On the formation energy, density and mean nearest-neighbour distance of crystals that contain aluminium

For 9 crystals that contain aluminium, formation energy, density and mean nearest-neighbour distance were calculated with PET-OMAD-S in UPET and are tabulated below.

| crystal | structure | formation energy (eV/atom) | density (g/cm³) | mean nearest-neighbour distance (Å) |
|---|---|---|---|---|
| Al5W3 | Pmmm | 0.05 | 9.52 | 2.66 |
| AlPb | R-3m | 0.28 | 7.91 | 3.21 |
| Al5Mo3 | P4/mmm | -0.13 | 5.86 | 2.68 |
| AlIn3As3P | P3m1 | -0.24 | 4.98 | 2.54 |
| AlInP2 | R-3m | -0.18 | 4.68 | 2.58 |
| KAlTe2 | I4/mcm | -0.76 | 4.29 | 2.85 |
| GaAl3As4 | Cc | -0.40 | 4.09 | 2.46 |
| NbAl10Mo | R-3 | -0.24 | 4.09 | 2.72 |
| GaAl3N4 | P6_3mc | -1.27 | 4.01 | 1.90 |

A higher formation energy mostly goes with a higher density. Compared with KAlTe2, NbAl10Mo has a higher formation energy (-0.24 eV/atom, -0.76 eV/atom) and still a lower density (4.09 g/cm³, 4.29 g/cm³). AlPb shows the highest formation energy here (0.28 eV/atom), while GaAl3N4 shows the lowest (-1.27 eV/atom).